# Computed density of states near the Fermi level and Fermi velocity for a set of crystals of three elements

The density of states near the Fermi level and Fermi velocity shown for these 13 crystals of three elements are calculated values, obtained with LDA in SIESTA. The structures themselves come from an earlier relaxation with PBEsol. Unlike the other columns, the mean atomic mass comes straight from the formula rather than from the calculations.

```
crystal  structure  DOS within 0.2 eV of the Fermi level (states/eV per atom)  mean atomic mass (u)  mean Fermi velocity (×10⁵ m/s)
InCuO2        P4mm                                                       0.28                 52.59                            5.80
Ni2SiGe       Pmm2                                                       0.31                 54.53                            5.86
NbWC          P3m1                                                       0.36                 96.25                            6.33
AlNiCu        I4mm                                                       0.44                 49.74                            6.71
MnZn2Au     P4/mmm                                                       0.46                 95.67                            5.35
CoNiSi2       Pmm2                                                       0.47                 43.45                            3.27
Al2CoCu    Heusler                                                       0.51                 44.11                            5.66
BaGaAg2       R-3m                                                       0.54                105.70                            5.76
HfTiC          R3m                                                       0.56                 79.46                            3.29
Ta2CN         P3m1                                                       0.58                 96.98                            3.49
Hf2MnCo     P4/mmm                                                       0.61                117.71                            2.66
VAlGe2         R3m                                                       0.72                 55.80                            4.40
MnFeNi        P3m1                                                       1.27                 56.49                            2.83
```

Of all the crystals listed, AlNiCu has the highest Fermi velocity (6.71 ×10⁵ m/s) and Hf2MnCo the lowest Fermi velocity (2.66 ×10⁵ m/s). As a rule, though not without exceptions, the density of states near the Fermi level is lower where the Fermi velocity is higher. One pair that goes against it is AlNiCu and InCuO2. Although AlNiCu has the higher Fermi velocity, 6.71 ×10⁵ m/s compared with 5.80 ×10⁵ m/s, its density of states near the Fermi level of 0.44 states/eV per atom is higher than the 0.28 states/eV per atom of InCuO2.